### Table: defect formation energy, maximum gap near the Fermi level, maximum shift of a host atom and outward shift of the neighbours of point defects in crystals that contain yttrium

Calculated values of defect formation energy, maximum gap near the Fermi level, maximum shift of a host atom and outward shift of the neighbours for 7 point defects in crystals that contain yttrium are given below. All runs used PBE in the unnamed code.

```
crystal	crystal structure	defect	defect formation energy (eV)	max. gap near the Fermi level (eV)	max. shift of a host atom (Å)	mean outward shift of neighbours (Å)
Y2Si2O7	C2/m	Si vacancy, cell of 32 atoms	15.42	3.90	0.587	0.196
YSc2Al2InN6	P1	Y-on-Sc antisite (site 2 of 2), cell of 36 atoms	0.47	2.47	0.149	0.124
YSc2InN4	R3m	N vacancy (next to 3 Sc and 3 Y), cell of 31 atoms	3.66	0.46	0.082	0.066
YAlO3	Pnma	O vacancy (4-fold site), cell of 39 atoms	6.43	2.67	0.038	-0.009
Y2Al2GaInN6	P1	In-on-Y antisite (site 1 of 2), cell of 36 atoms	3.09	1.95	0.117	-0.057
YTaO4	P2/c	O vacancy (3-fold site), cell of 23 atoms	6.50	2.72	0.210	-0.142
YGaIn2O6	R3	Ga-on-Y antisite, cell of 40 atoms	4.86	1.69	0.237	-0.166
```

- The table showed a tendency for the defect formation energy to be higher in crystals whose maximum gap near the Fermi level was larger.
- One case ran the other way: the Y-on-Sc antisite in YSc2Al2InN6, with the larger maximum gap near the Fermi level (2.47 eV against 0.46 eV for the N vacancy in YSc2InN4), had a defect formation energy of 0.47 eV, lower than the 3.66 eV of the N vacancy in YSc2InN4.
- Of the crystals in the table, the Si vacancy in Y2Si2O7 had the highest defect formation energy (15.42 eV) and the Y-on-Sc antisite in YSc2Al2InN6 the lowest defect formation energy (0.47 eV).

All defects were treated as neutral, and the energies refer to atoms exchanged with the pure elements.